Computed minimum direct gaps of crystals of four elements

This log entry collects the minimum direct gaps of 9 crystals of four elements, calculated at the HSE06 level in VASP. Relaxation of the structures was done separately, with PBEsol, ahead of these runs. The mean atomic mass follows from the formula alone and is not an output of the runs.

| crystal | structure | mean atomic mass (u) | minimum direct gap (eV) |
|---|---|---|---|
| NaLiI2O6 | Pc | 38 | 3.45 |
| Na2VBiO6 | R3 | 40 | 2.29 |
| BaLaScO4 | I4mm | 55 | 4.60 |
| CsTiTlF6 | P3m1 | 55 | 5.47 |
| CsTlP2S6 | Imm2 | 59 | 2.73 |
| Be3Cd3Se5S | P3m1 | 66 | 2.11 |
| Cs2InBiF6 | Fm-3m | 70 | 2.70 |
| AlGa3In2As6 | P31m | 76 | 0.92 |
| CdPbTeS | R3m | 120 | 1.48 |

Sorting by minimum direct gap roughly reverses the order by mean atomic mass, with a larger minimum direct gap usually meaning a lower mean atomic mass. Not every pair follows the tendency. The minimum direct gap of CsTiTlF6 is larger than that of NaLiI2O6 (5.47 eV versus 3.45 eV), while its mean atomic mass of 55 u is higher than the 38 u of NaLiI2O6. The largest minimum direct gap in the table belongs to CsTiTlF6 (5.47 eV), the smallest minimum direct gap to AlGa3In2As6 (0.92 eV).